For 11 crystals that contain phosphorus, the density and volume per atom were calculated with GFN1-xTB, using tblite, and the results are collected in the following table. The column of mean atomic mass is obtained from the formula of each crystal rather than from the calculations.

| crystal | density (g/cm³) | volume per atom (Å³) | mean atomic mass (u) |
|---|---|---|---|
| Al4BP5 (Cm) | 2.3 | 19.4 | 27 |
| B12BiSb2As3P6 (Pm) | 5.1 | 13.5 | 41 |
| Al7As3P4 (R3m) | 3.0 | 21.5 | 38 |
| Ga6As5P (Cm) | 4.8 | 23.8 | 69 |
| Al3GaInP5 (Imm2) | 3.1 | 22.5 | 42 |
| Al7GaAs4P4 (Pmm2) | 3.3 | 21.6 | 43 |
| In4As2PN (I-4) | 5.6 | 24.2 | 82 |
| AlGa2P3 (I-4m2) | 3.2 | 22.1 | 43 |
| AlGa2P3 (C222_1) | 3.2 | 22.1 | 43 |
| Al4InP5 (R3m) | 2.8 | 22.5 | 38 |
| AlB6P7 (R3m) | 2.8 | 13.2 | 22 |

As a rule, though with some exceptions, the crystals with a larger volume per atom are also those with a higher mean atomic mass. Al4InP5 departs from this tendency. Its volume per atom is larger than that of Al7GaAs4P4 (22.5 Å³ against 21.6 Å³), yet its mean atomic mass is lower (38 u against 43 u). The 3 crystals that contain boron have a mean volume per atom of 15.4 Å³, compared with 22.5 Å³ for the remainder.